Here you find 10 films with (10-10) faces with their mean nearest-neighbour distance and surface energy, each calculated with PET-OMAD-S in UPET.

\begin{tabular}{lrrrr}
\hline
crystal & crystal structure & film & mean nearest-neighbour distance (Å) & surface energy (J/m²) \\
\hline
TiTaC2(10-10) & R-3m & 5.4 Å & 2.02 & 4.137 \\
BaAu5(10-10) & P6/mmm & 8.0 Å & 2.81 & 1.062 \\
TaN(10-10) & NiAs type & 7.6 Å & 2.15 & 2.055 \\
CuSn(10-10) & NiAs type & 10.7 Å & 2.56 & 0.891 \\
InN(10-10) & wurtzite & 12.3 Å & 2.11 & 1.327 \\
TiS(10-10) & NiAs type & 11.1 Å & 2.39 & 1.080 \\
AlN(10-10) & wurtzite & 5.4 Å & 1.80 & 2.117 \\
TiSiC2(10-10) & P6\_3mc & 8.3 Å & 1.87 & 1.731 \\
AlSb(10-10) & wurtzite & 15.0 Å & 2.64 & 0.536 \\
ZnPtSn2(10-10) & P-3m1 & 11.4 Å & 2.63 & 0.831 \\
\hline
\end{tabular}

In general, a higher surface energy goes with a smaller mean nearest-neighbour distance in this table. BaAu5(10-10) does not fit this tendency: its surface energy is higher than that of ZnPtSn2(10-10) (1.062 J/m² against 0.831 J/m²), yet its mean nearest-neighbour distance is larger, 2.81 Å against 2.63 Å.